Using MACE 0.3.16 with MACE-MPA-0, the density and minimum optical phonon frequency were calculated for 15 crystals of two elements, and the table below presents them side by side.

| crystal | structure | density (g/cm³) | min. optical phonon at Γ (cm⁻¹) |
|---|---|---|---|
| LaH2 | fluorite | 5.277 | 835.8 |
| TaNb3 | Pm-3n | 10.219 | 72.4 |
| Ta2C | CdI2 type | 14.978 | 114.0 |
| AgBi3 | Cu3Au type | 10.544 | -33.7 |
| FeCu7 | Fm-3m | 8.574 | 100.7 |
| AgMo | P4/nmm | 9.811 | -34.3 |
| Ta3W4 | C2/m | 17.942 | 131.8 |
| Al3Co | Imm2 | 4.216 | 185.5 |
| Ti2Ni | P-3m1 | 5.774 | 50.8 |
| MgBe3 | P-6m2 | 1.893 | 173.3 |
| Pt7Rh | P4/mmm | 19.302 | 34.4 |
| ZrS2 | P4_2/nmc | 4.085 | 36.8 |
| CaAl6 | Pm-3m | 1.436 | -100.6 |
| TeO2 | rutile | 5.875 | -305.7 |
| Zr3N | R-3c | 6.555 | 91.4 |

For this set of crystals, the minimum optical phonon frequency and the density vary largely independently of one another. Pt7Rh stands out with a density of 19.302 g/cm³, the highest in the table, while the density of CaAl6, at 1.436 g/cm³, is the lowest. The 3 crystals that contain tantalum have a mean density of 14.380 g/cm³, compared with 6.945 g/cm³ for the remaining ones. Negative entries in this table of phonon frequencies stand for imaginary frequencies, and their presence shows that the structure is not stable in this form.